**Table of minimum direct gap and surface energy for films with (010) faces that contain arsenic**

The following table holds results for 19 films with (010) faces that contain arsenic, namely their minimum direct gap and surface energy. These were computed with PBE in VASP.

| crystal | crystal structure | film | minimum direct gap (eV) | surface energy (J/m²) |
|---|---|---|---|---|
| Ga3Sb2As(010) | Imm2 | 12.9 Å | 0.3 | 0.447 |
| Al3Ga2Sb2As3(010) | Cm | 6.3 Å | 0.4 | 0.593 |
| GaIn2SbAs2(010) | Imm2 | 6.5 Å | 0.6 | 0.486 |
| Ga5SbAs4(010) | Cm | 6.2 Å | 0.7 | 0.549 |
| Ga6As5P(010) | Cm | 18.2 Å | 0.8 | 0.580 |
| Ga5AsP4(010) | Cm | 5.9 Å | 0.9 | 0.744 |
| ZnSnAsP(010) | Cc | 8.2 Å | 0.9 | 0.579 |
| CuAsS(010) | Pnma | 5.7 Å | 1.0 | 0.361 |
| Al2Ga3SbAs4(010) | Imm2 | 4.1 Å | 1.1 | 0.456 |
| Al4As3F3(010) | Cm | 5.9 Å | 1.2 | 0.476 |
| Al2InAs3(010) | Imm2 | 12.4 Å | 1.2 | 0.694 |
| Ca4AsPI2(010) | C2/m | 10.9 Å | 1.2 | 0.665 |
| Ga3InAs4(010) | Cm | 8.3 Å | 1.2 | 0.416 |
| Ga3AlAs4(010) | Cm | 8.2 Å | 1.3 | 0.591 |
| AlGa2As2P(010) | Imm2 | 8.0 Å | 1.5 | 0.652 |
| Al3Ga2Sb3As2(010) | Cm | 4.3 Å | 1.5 | 0.434 |
| Al6As5P(010) | Cm | 18.1 Å | 1.5 | 0.721 |
| Al2GaAs2P(010) | Imm2 | 12.0 Å | 1.7 | 0.734 |
| AlGa4As5(010) | Cm | 4.1 Å | 1.8 | 0.464 |

Looking at the minimum direct gap column, AlGa4As5(010) comes out on top with 1.8 eV and Ga3Sb2As(010) at the bottom with 0.3 eV. Knowing the surface energy of a crystal in this set says little about its minimum direct gap. If only the 6 crystals that contain antimony are considered, the mean minimum direct gap is 0.8 eV. The remaining crystals give a mean of 1.2 eV.